For 14 crystals of space group Fm-3m, we calculated the band gap and volume per atom with rev-vdW-DF2 as implemented in CP2K 2026.2. The mean atomic mass follows from the formula alone and does not come from the calculations.

| crystal | mean atomic mass (u) | band gap (eV) | volume per atom (Å³) |
|---|---|---|---|
| Cs2InAuBr6 | 106 | 0.0 | 33.915 |
| Y6GaInC2 | 74 | 0.0 | 23.192 |
| Cs2InCuCl6 | 66 | 0.0 | 27.047 |
| K3Sb | 60 | 0.7 | 38.088 |
| Li3Bi | 57 | 0.4 | 19.224 |
| Sr2TaInO6 | 57 | 4.0 | 13.869 |
| Ba2YNbO6 | 55 | 2.9 | 15.388 |
| Sr2TaGaO6 | 52 | 4.1 | 12.489 |
| Cs2AlAgF6 | 51 | 3.5 | 16.795 |
| Sr2TaAlO6 | 48 | 3.7 | 11.934 |
| Rb2PdF6 | 43 | 2.2 | 17.603 |
| BaSrTi2O6 | 42 | 1.7 | 12.575 |
| LuYAl2O6 | 41 | 2.9 | 9.980 |
| Li3Sb | 36 | 0.8 | 17.683 |

The largest volume per atom in the table belongs to K3Sb, at 38.088 Å³, and the smallest volume per atom to LuYAl2O6, at 9.980 Å³. The band gap mostly decreases as the volume per atom increases, so a larger volume per atom usually means a smaller band gap. The tendency does not hold for Sr2TaInO6 and LuYAl2O6. Although Sr2TaInO6 has a larger volume per atom, 13.869 Å³ compared with 9.980 Å³, its band gap of 4.0 eV is larger than the 2.9 eV of LuYAl2O6. The volume per atom increases steadily along the series Sr2TaAlO6 11.934 Å³, Sr2TaGaO6 12.489 Å³, Sr2TaInO6 13.869 Å³, in which a single element moves down its group. A similar volume per atom does not guarantee a similar band gap. Sr2TaGaO6 and BaSrTi2O6 have a volume per atom of 12.489 Å³ and 12.575 Å³ but a band gap of 4.1 eV and 1.7 eV.